# Results for crystals of space group P2_1/m that contain carbon: volume per atom and density

Below are volume per atom and density for 10 crystals of space group P2_1/m that contain carbon. These are calculated values, obtained with r2SCAN in the unnamed plane-wave code. Unlike the other columns, the mean atomic mass follows directly from the formula.

| crystal | volume per atom (Å³) | density (g/cm³) | mean atomic mass (u) |
|---|---|---|---|
| Ag2CO3 | 12.51 | 6.10 | 45.96 |
| Si2CN4 | 8.99 | 3.28 | 17.74 |
| Ni2BC | 8.04 | 7.24 | 35.05 |
| ZrTa2C3 | 11.67 | 11.60 | 81.53 |
| Ti2BC | 10.53 | 4.67 | 29.64 |
| Nb4CN | 13.90 | 7.92 | 66.27 |
| HfNbCN | 11.54 | 10.70 | 74.35 |
| Ta4CN | 13.58 | 15.28 | 124.97 |
| SiSn2C | 21.30 | 5.41 | 69.38 |
| ZrTa3C4 | 11.53 | 12.28 | 85.26 |

Ta4CN and Si2CN4 mark the two ends of the density range. The value is 15.28 g/cm³ for Ta4CN and 3.28 g/cm³ for Si2CN4. Crystals with a higher mean atomic mass mostly have a higher density as well.

The tendency does not hold for SiSn2C and Ni2BC. Here SiSn2C has the higher mean atomic mass, 69.38 u against 35.05 u, but a lower density, 5.41 g/cm³ against 7.24 g/cm³. SiSn2C is less dense than Ni2BC even though its atoms are heavier. This is because its atoms take up more room, at 21.30 Å³ per atom against 8.04 Å³. The 3 crystals that contain tantalum have a mean density of 13.05 g/cm³. The others have a mean of 6.47 g/cm³.